**Computed density and volume per atom for crystals of space group R-3m**

For 10 crystals of space group R-3m, the density and volume per atom were calculated with PBE in VASP and are given in the table.

| crystal | density (g/cm³) | volume per atom (Å³) |
|---|---|---|
| Ca2TeSe | 4.031 | 29.532 |
| Mn5NiO8 | 4.950 | 11.056 |
| YAgO2 | 6.495 | 14.621 |
| Ca2Pd3Ge | 6.805 | 19.198 |
| BeAu4Se6 | 7.128 | 26.913 |
| Ti2TaB6 | 7.166 | 8.793 |
| Ga2Ag | 7.491 | 18.275 |
| HgPb3S4 | 7.699 | 25.625 |
| GaCd6Bi | 7.965 | 24.842 |
| W3Mo | 16.718 | 16.078 |

Among these crystals, the volume per atom is largest for Ca2TeSe (29.532 Å³) and smallest for Ti2TaB6 (8.793 Å³). Sorting by the density gives no clear order in the volume per atom. All densities here are computed as mean atomic mass divided by volume per atom. Masses are in u and volumes in Å³. The factor 1.6605 converts the result to g/cm³. With a density of 7.128 g/cm³, BeAu4Se6 is close to Ti2TaB6 at 7.166 g/cm³. The volume per atom of BeAu4Se6, 26.913 Å³, differs clearly from the 8.793 Å³ of Ti2TaB6.